## Table of minimum optical phonon frequency and band gap for crystals of space group R3m that contain selenium

The values below were calculated, not measured. They cover minimum optical phonon frequency and band gap for 6 crystals of space group R3m that contain selenium and were obtained with rev-vdW-DF2 in Quantum ESPRESSO 7.5.

```
crystal  min. optical phonon at Γ (cm⁻¹)  band gap (eV)
Ga2TeSe                             49.1            0.3
BiSbSe3                             45.9            0.0
InSe                                37.9            0.2
Al2TeSe                             55.0            1.0
Al2SeS                              74.3            1.3
In2TeSe                             34.6            0.0
```

Where the minimum optical phonon frequency was higher, the band gap was mostly larger too. Against this tendency, BiSbSe3 had a higher minimum optical phonon frequency than InSe (45.9 cm⁻¹ and 37.9 cm⁻¹) but a smaller band gap (0.0 eV and 0.2 eV). Down the group (Al2TeSe 1.0 eV, Ga2TeSe 0.3 eV, In2TeSe 0.0 eV), the band gap went down step by step.